## A table of estimated Vickers hardness and transverse speed of sound for crystals of two elements

We begin with a table of 6 crystals of two elements. It shows the estimated Vickers hardness and transverse speed of sound of each crystal, calculated in CP2K 2026.2 with PBE+D4.

```
crystal            estimated Vickers hardness (GPa)  transverse speed of sound (km/s)
SiC (wurtzite)                                   29                              7.75
BP (wurtzite)                                    26                              7.50
AlP (wurtzite)                                    7                              4.46
InN (zinc blende)                                 8                              2.76
InP (zinc blende)                                 5                              2.57
InP (wurtzite)                                    5                              2.56
```

When we compare estimated Vickers hardness and transverse speed of sound, we find that the two tend to rise together: a higher estimated Vickers hardness mostly goes with a higher transverse speed of sound. The trend does not hold for InN and AlP. Although the estimated Vickers hardness of InN is higher (8 GPa compared with 7 GPa), its transverse speed of sound of 2.76 km/s is lower than the 4.46 km/s of AlP.